Listed below are the elastic constant C13, Young's modulus and elastic constant C11 of 12 crystals that contain tin, as obtained from calculations at the PET-OMAD-S level with UPET.

| crystal | structure | C13 (GPa) | Young's modulus (GPa) | C11 (GPa) |
|---|---|---|---|---|
| Si9Sn | I-4m2 | 60 | 106 | 143.17 |
| Si14GeSn | P-42m | 60 | 115 | 125.69 |
| CuAu2Sn3 | R-3c | 60 | 68 | 111.40 |
| HgSnTeSe | R3m | 49 | 35 | 74.53 |
| PbSnS2 | R-3m | 46 | 67 | 88.45 |
| Ge5Sn | I-4m2 | 43 | 79 | 104.10 |
| SnPb2Te2S | P-3m1 | 40 | 58 | 75.33 |
| CdSnSb2 | I-42d | 35 | 55 | 64.23 |
| SnPb2C | P3m1 | 34 | 23 | 69.02 |
| Na2CdSnTe4 | I-42m | 13 | 23 | 28.00 |
| HfSnTe4 | I-4 | 12 | 23 | 21.13 |
| GeSnTe2 | P4/mmm | 5 | 65 | 81.34 |

A positive relation between Young's modulus and elastic constant C11 is apparent. Crystals whose Young's modulus is higher generally have a higher elastic constant C11, though not in every case. Si14GeSn and Si9Sn go against this tendency. Si14GeSn has the higher Young's modulus of the two (115 GPa against 106 GPa). Yet its elastic constant C11 is lower: 125.69 GPa against 143.17 GPa.